### Calculated density, maximum zone-centre phonon frequency without LO shift, volume per atom and elastic constant C33 of crystals of space group P-6m2

We calculate density, maximum zone-centre phonon frequency without LO shift, volume per atom and elastic constant C33 for 18 crystals of space group P-6m2 with MACE-MPA-0+D3(BJ), using MACE, and list them below.

```
crystal    density (g/cm³)  max. phonon at Γ, no LO shift (cm⁻¹)  volume per atom (Å³)  C33 (GPa)
K2Hg2SbAs            6.024                                165.21                 31.06       22.7
InSe                 5.329                                223.16                 30.19       35.6
Y4As2Se3             5.066                                229.10                 27.04       92.2
In2SeS               4.920                                289.52                 28.74       52.5
GaInSeS              4.722                                302.03                 25.98       32.2
MoTeSe               7.523                                315.52                 22.26       59.6
Y4As2S3              4.444                                355.94                 24.98      114.9
WMoTe2S2             7.977                                403.81                 20.79       59.3
MoSnS4               4.879                                425.06                 19.45       94.8
BaSrPt2O6            7.886                                592.13                 14.97      188.2
Lu2ScGaO6            7.482                                669.11                 12.44      227.3
MgSc2SnO6            4.522                                669.93                 12.08      223.8
Al2PN                2.619                                699.00                 15.68      117.3
ScAlBi2O6            7.096                                712.97                 13.71      214.5
Lu2AlGaO6            7.802                                784.23                 11.55      245.0
Al2GaInO6            5.037                                844.76                 11.03      268.7
AlGaB2N4             3.329                               1175.50                 10.87       69.0
B6PN5                2.351                               1707.19                  9.76       67.1
```

Of all entries, Al2GaInO6 has the highest elastic constant C33, 268.7 GPa, and K2Hg2SbAs the lowest, 22.7 GPa. A larger volume per atom mostly comes with a lower elastic constant C33. Compare BaSrPt2O6 with B6PN5: the volume per atom of BaSrPt2O6 is larger at 14.97 Å³ (against 9.76 Å³), but its elastic constant C33 of 188.2 GPa is higher than the 67.1 GPa of B6PN5. Compare Al2GaInO6 and AlGaB2N4. Their volumes per atom nearly match at 11.03 Å³ and 10.87 Å³, while their elastic constants C33 stand clearly apart at 268.7 GPa and 69.0 GPa. Splitting the table gives a mean elastic constant C33 of 227.9 GPa for the 6 crystals that contain oxygen and 68.1 GPa for the rest.